## Table: densities of states near the Fermi level of crystals of space group I4/mmm

For 12 crystals of space group I4/mmm, we calculated the densities of states near the Fermi level with WC, using Quantum ESPRESSO. The results are collected in the following table. The crystal structures had been relaxed with PBEsol before these calculations. Keep in mind that the mean atomic mass comes from the chemical formula, not from the calculations.

| crystal | mean atomic mass (u) | DOS within 0.2 eV of the Fermi level (states/eV per atom) |
|---|---|---|
| KFe2As2 | 60.13 | 0.837 |
| ScAu2 | 146.30 | 0.354 |
| In2Ag | 112.50 | 0.368 |
| Sr2RuO4 | 48.62 | 0.479 |
| KCu2Se2 | 64.83 | 0.506 |
| Sn | 118.71 | 0.555 |
| ScAg2 | 86.90 | 0.391 |
| KNi2Se2 | 62.89 | 1.069 |
| ScCu2 | 57.35 | 0.383 |
| CaReBiSb | 139.26 | 0.701 |
| TlCu2Se2 | 97.88 | 0.444 |
| Sr2MoO4 | 47.88 | 0.354 |

Stepping down the group in ScCu2 0.383 states/eV per atom, ScAg2 0.391 states/eV per atom, ScAu2 0.354 states/eV per atom, the density of states near the Fermi level goes up at some steps and down at others. The density of states near the Fermi level does not follow the mean atomic mass in any clear way in this set. The 3 crystals that contain potassium have a mean density of states near the Fermi level of 0.804 states/eV per atom, while the others average 0.448 states/eV per atom.